**The c-axis Drude plasma energy and volume per atom of crystals that contain aluminium, calculated**

For 16 crystals that contain aluminium, the table shows c-axis Drude plasma energy and volume per atom. These are results of r2SCAN calculations run in the unnamed code.

| crystal | c-axis Drude plasma energy (eV) | volume per atom (Å³) |
|---|---|---|
| Al3NiCuRu (P4mm) | 4.8 | 12.7 |
| AlCo (CsCl type) | 3.8 | 11.3 |
| AlCuAgIr (P3m1) | 5.9 | 14.4 |
| Al4Cu (I4/m) | 10.7 | 15.0 |
| AlNi (WC type) | 8.4 | 12.2 |
| TiAl2Rh (P-6m2) | 3.5 | 15.2 |
| Al3Ni2Rh (P-3m1) | 6.4 | 12.3 |
| Al3Co2Ru (P4/mmm) | 3.9 | 12.0 |
| TiAl (P4/mmm) | 4.6 | 16.1 |
| NbAlN2 (P3m1) | 3.2 | 12.0 |
| Al3Cu2Ru (P4/mmm) | 4.4 | 13.1 |
| BaAlGa (P-6m2) | 1.6 | 30.0 |
| TiAl4Cu (I4/mmm) | 5.3 | 18.5 |
| Al2Re (P6_3/mmc) | 2.2 | 16.3 |
| Al3CuIr (P3m1) | 4.1 | 15.2 |
| Al4CuPt (I422) | 6.4 | 15.2 |

No clear pattern links the volume per atom to the c-axis Drude plasma energy among these crystals. The lowest c-axis Drude plasma energy is that of BaAlGa, 1.6 eV. The highest is that of Al4Cu, 10.7 eV.